## Results for crystals that contain caesium, minimum direct gap and effective electron mass

With LDA in GPAW, the minimum direct gap and effective electron mass were calculated for 9 crystals that contain caesium. The results are listed in the table.

| crystal | structure | minimum direct gap (eV) | electron mass (mₑ) |
|---|---|---|---|
| CsBiSe2 | R-3m | 1.28 | 0.2 |
| Cs2LiBiCl6 | P4/mmm | 1.21 | 0.2 |
| Cs2Zn3TeN2 | P6/mmm | 0.67 | 0.2 |
| CsInO2 | P6_3/mmc | 2.31 | 0.3 |
| CsYS2 | R-3m | 2.37 | 0.4 |
| CsGaF4 | I-4m2 | 5.68 | 0.6 |
| Cs2SnF6 | P-3m1 | 5.68 | 0.6 |
| Cs2CdSe2O6 | R-3m | 4.04 | 0.6 |
| Cs2HfF6 | P-3m1 | 7.49 | 0.8 |

The minimum direct gap ranges from 0.67 eV for Cs2Zn3TeN2 to 7.49 eV for Cs2HfF6. Crystals with a larger minimum direct gap mostly have a larger effective electron mass as well. This is a tendency, not a strict rule. Of these crystals, 3 contain fluorine. Their mean minimum direct gap is 6.28 eV. For the others, it is 1.98 eV.